The table lists maximum atomic spin moment and gap between filled and empty levels for 10 point defects in crystals that contain chromium, all calculated with rev-vdW-DF2 in VASP 6.6.1.

```
crystal     crystal structure                                                                    defect  max. spin moment of an atom (μB)  gap between filled and empty levels (eV)
CrClO                    Pmmn                                               O vacancy, cell of 23 atoms                              2.85                                      0.50
CrGaS2Br2                Pmm2                                                                  16.7% Hg                              2.80                                      0.00
CrSe2                P6_3/mmc  B interstitial, +1% biaxial strain in the (0001) plane, cell of 25 atoms                              0.60                                      0.19
CrCl3                  P3_212                                Cr vacancy (site 1 of 2), cell of 23 atoms                              2.82                                      0.00
CrSiTe3                   R-3                                                Fe-doped, cell of 30 atoms                              3.02                                      0.11
Cr2SiGeTe6                 R3                                                Sn-doped, cell of 30 atoms                              3.03                                      0.00
CrInCl2O2                Pmm2                                                Zn-doped, cell of 24 atoms                              2.63                                      0.00
CrBr3                     R-3                                         Br interstitial, cell of 33 atoms                              2.90                                      0.75
CrAlCl2O2                Pmm2                                                Co-doped, cell of 24 atoms                              2.66                                      0.16
CrBrO                    Pmmn                                              Cr vacancy, cell of 23 atoms                              2.61                                      0.00
```

No clear relation between maximum atomic spin moment and gap between filled and empty levels was found in this table. The maximum atomic spin moment was almost equal for the O vacancy in CrClO and CrGaS2Br2 with 16.7% Hg, at 2.85 μB and 2.80 μB, while the gap between filled and empty levels differed clearly, at 0.50 eV and 0.00 eV.